Films that contain oxygen: ionisation energy, band gap and electron affinity

Listed below are 10 films that contain oxygen with their ionisation energy, band gap and electron affinity, as computed with revPBE in SIESTA. The structures used here had been relaxed previously with a separate method, PBE.

\begin{tabular}{lrrrrr}
\hline
crystal & crystal structure & film & ionisation energy (eV) & band gap (eV) & electron affinity (eV) \\
\hline
NaNbO2(11-20) & P6\_3/mmc & 7.4 Å & 1.9 & 0.152 & 1.8 \\
ZnSiO3(100) & C2/m & 14.9 Å & 6.1 & 1.551 & 4.6 \\
NaBiO2(001) & C2/c & 4.8 Å & 4.4 & 2.366 & 2.1 \\
LiAlO2(11-20) & R-3m & 4.2 Å & 5.1 & 2.571 & 2.6 \\
AlGaO3(100) & C2/m & 15.7 Å & 6.8 & 2.642 & 4.2 \\
YVO4(001) & I4\_1/a & 11.3 Å & 7.0 & 2.669 & 4.3 \\
Ga2O3(0001) & R-3c & 6.8 Å & 6.9 & 2.962 & 4.0 \\
NbAlO4(100) & C2/m & 11.7 Å & 7.5 & 3.236 & 4.2 \\
ZrO2(100) & Pca2\_1 & 8.0 Å & 6.7 & 3.716 & 3.0 \\
La2O3(0001) & P-3m1 & 18.6 Å & 5.3 & 4.029 & 1.2 \\
\hline
\end{tabular}

The ionisation energy and the electron affinity tend to increase together across the table. Contrary to this tendency, the electron affinity of Ga2O3(0001) (4.0 eV) is smaller than that of ZnSiO3(100) (4.6 eV), even though the ionisation energy of Ga2O3(0001) (6.9 eV) is higher than that of ZnSiO3(100) (6.1 eV). The tendency is also not followed by La2O3(0001) relative to NaBiO2(001): with a higher ionisation energy (5.3 eV as opposed to 4.4 eV), La2O3(0001) has a smaller electron affinity (1.2 eV as opposed to 2.1 eV). The largest and smallest values of the electron affinity are those of ZnSiO3(100) (4.6 eV) and La2O3(0001) (1.2 eV).